Crystals of space group Cm that contain oxygen: band gaps

We calculated band gaps for 11 crystals of space group Cm that contain oxygen with mBJ, running VASP. The values follow. The crystal structures were relaxed beforehand with PBE. The mean atomic mass column follows directly from each formula.

```
crystal       mean atomic mass (u)  band gap (eV)
HfGeN2O                         59           3.64
BaSrHfTiO6                      55           3.45
Rb6AlGaO6                       50           4.79
HfSiN2O                         50           4.51
GaInO3                          47           3.15
Zn4CdO5                         45           2.07
ZnGa2Cd2GeO8                    45           2.34
Zn2Ga2CdGeO8                    42           2.44
Mg2Zn2CdO5                      37           2.81
ScGaO3                          33           4.62
Sc3AlO6                         26           4.90
```

- The table shows no clear tendency connecting band gap with mean atomic mass.
- Split by whether they contain cadmium, the crystals give mean band gaps of 2.42 eV for the 4 that do and 4.15 eV for the others.
- Band gap ranges from 2.07 eV for Zn4CdO5 to 4.90 eV for Sc3AlO6.